## Crystals that contain calcium and their computed density of states near the Fermi level and net spin moment per atom

This table covers 7 crystals that contain calcium. The columns give density of states near the Fermi level and net spin moment per atom, calculated with r2SCAN using GPAW 26.7.0. Unlike the other columns, the mean atomic mass follows from the formula and was not calculated.

```
crystal            DOS within 0.2 eV of the Fermi level (states/eV per atom)  net moment per atom (μB)  mean atomic mass (u)
CaFeSbF (P4/nmm)                                                        0.48                      0.72                    59
CaNiO2 (P4/mmm)                                                         0.47                      0.13                    33
CaCo2As2 (I4/mmm)                                                       0.44                      0.33                    62
CaCrO2 (P4/mmm)                                                         0.41                      0.80                    31
CaRu2PbO6 (I-42m)                                                       0.29                      0.40                    55
SrCaRu2O6 (Imm2)                                                        0.28                      0.40                    43
BaCaRu2O6 (I-42m)                                                       0.27                      0.40                    48
```

The net spin moment per atom ranges from 0.13 μB for CaNiO2 to 0.80 μB for CaCrO2. Between the mean atomic mass and the net spin moment per atom, this table shows no clear connection.